# Lutetium-doped crystals compared by distance to the site's neighbours and maximum gap near the Fermi level

Below are distance to the site's neighbours and maximum gap near the Fermi level for 6 lutetium-doped crystals. All values come from r2SCAN calculations run in the unnamed code.

```
crystal    crystal structure                      defect  mean distance to neighbours (Å)  max. gap near the Fermi level (eV)
CdS                 wurtzite  Lu-doped, cell of 36 atoms                            2.555                               1.721
LaAlO3                  R-3c  Lu-doped, cell of 40 atoms                            2.642                               4.653
CaCdC2O6                 R-3  Lu-doped, cell of 40 atoms                            2.233                               3.811
Cu2ZnSnS4                I-4  Lu-doped, cell of 32 atoms                            2.531                               0.642
InP              zinc blende  Lu-doped, cell of 32 atoms                            2.636                               1.234
TiO2                P4_2/mnm  Lu-doped, cell of 24 atoms                            2.158                               2.429
```

Compared crystal by crystal, distance to the site's neighbours and maximum gap near the Fermi level follow no recognizable pattern. Lu-doped LaAlO3 has the largest distance to the site's neighbours in the table (2.642 Å), and Lu-doped TiO2 has the smallest distance to the site's neighbours (2.158 Å).